## Table of lattice parameter a and density for crystals of space group F-43m that contain oxygen

The table below lists the lattice parameter a and density of 8 crystals of space group F-43m that contain oxygen, calculated with PET-OMAD-S in UPET 0.3.1. Unlike the other columns, the mean atomic mass is not computed but simply read off from the formula.

| crystal | a (Å) | mean atomic mass (u) | density (g/cm³) |
|---|---|---|---|
| BaZrSnPbO6 | 8.25 | 65.0 | 7.685 |
| BaSrHfNbO6 | 8.18 | 59.2 | 7.196 |
| KLaHfNbO6 | 8.12 | 54.5 | 6.766 |
| BaSrZrTiO6 | 8.08 | 46.0 | 5.785 |
| BaTiSnPbO6 | 8.05 | 60.7 | 7.741 |
| KLaZrTiO6 | 8.02 | 41.3 | 5.327 |
| BaSrNbAlO6 | 7.86 | 44.1 | 6.026 |
| Be4TeO7 | 7.67 | 23.0 | 4.064 |

A larger lattice parameter a tends to come with a higher mean atomic mass in this table. KLaHfNbO6 and BaTiSnPbO6 go against this: KLaHfNbO6 has a lattice parameter a of 8.12 Å and BaTiSnPbO6 one of 8.05 Å, but the mean atomic mass is 54.5 u for KLaHfNbO6 and 60.7 u for BaTiSnPbO6, so that of KLaHfNbO6 is lower. Looking at the lattice parameter a, Be4TeO7 is at the low end of the table with 7.67 Å and BaZrSnPbO6 at the high end with 8.25 Å.